## Band gap and effective electron mass of crystals of four elements

For 12 crystals of four elements, the band gap and effective electron mass were calculated with WC using SIESTA. The values are given below. Prior to these calculations, the geometries were relaxed using another method, LDA. No calculation is needed for the mean atomic mass, which is fixed by the formula of each crystal. These results say nothing about whether all the crystals can be produced. Some of them are purely hypothetical.

```
crystal      structure  mean atomic mass (u)  band gap (eV)  electron mass (mₑ)
Cs2Tl2Br3F3        R3m                    97           1.90               0.486
GaIn5As3P3          Pm                    80           0.31               0.027
GaIn5As2P4          Pm                    76           0.38               0.041
Cs2Ga2Br3F3        R3m                    70           2.71               0.575
Zn3Cd2Se2S3        R3m                    68           1.37               0.130
MgZn3CdS5          R3m                    49           1.92               0.177
AlGa2InS6           R3                    47           1.13               0.121
ScInCu2O4        P-3m1                    44           0.84               0.487
ScAlInN3          C2/m                    38           2.14               0.717
LaYH6O6            P-6                    24           3.94               0.537
Li2SiGeO5           Cc                    22           4.33               0.573
Li4Si3GeO10         P1                    19           4.71               0.631
```

A larger effective electron mass mostly goes together with a larger band gap in this table. A counterexample is given by ScAlInN3 and Li2SiGeO5. Although ScAlInN3 has the larger effective electron mass (0.717 mₑ against 0.573 mₑ), a smaller band gap is obtained for it (2.14 eV against 4.33 eV). Of the crystals listed, 3 contain sulfur. Their mean effective electron mass is 0.143 mₑ, against 0.453 mₑ for the remainder.